Net spin moment per atom and work function across films that contain nickel

Table below has 10 films that contain nickel. Columns: net spin moment per atom and work function. All values calculated with PBEsol in VASP.

| crystal | crystal structure | film | net moment per atom (μB) | work function (eV) |
|---|---|---|---|---|
| FeNiB2(010) | P2_1/m | 7.5 Å | 0.1 | 5.167 |
| Ni4Pd(100) | C2/m | 3.6 Å | 0.7 | 4.939 |
| Fe5CoNi2(010) | Cmm2 | 7.7 Å | 2.0 | 4.912 |
| FeNi2Pd(100) | I4/mmm | 3.6 Å | 1.2 | 4.871 |
| Fe3Co2Ni(100) | Cmmm | 7.6 Å | 2.1 | 4.860 |
| ZnFeNi2(110) | Pmmm | 4.1 Å | 1.0 | 4.787 |
| Co2Ni2Cu(10-11) | R-3m | 4.2 Å | 1.0 | 4.772 |
| Fe2Ni3(10-11) | R-3m | 6.4 Å | 1.5 | 4.657 |
| Fe3Ni2(0001) | R-3m | 8.1 Å | 1.9 | 3.893 |
| LiNi2Ag(110) | – | 8 Å, Li at the surface | 0.2 | 3.422 |

For work function, FeNiB2(010) is at the top with 5.167 eV and LiNi2Ag(110) at the bottom with 3.422 eV. Net spin moment per atom shows no clear dependence on work function in these rows. FeNi2Pd(100) and Fe3Co2Ni(100) have nearly the same work function (4.871 eV and 4.860 eV). Their net spin moments per atom differ clearly: 1.2 μB and 2.1 μB.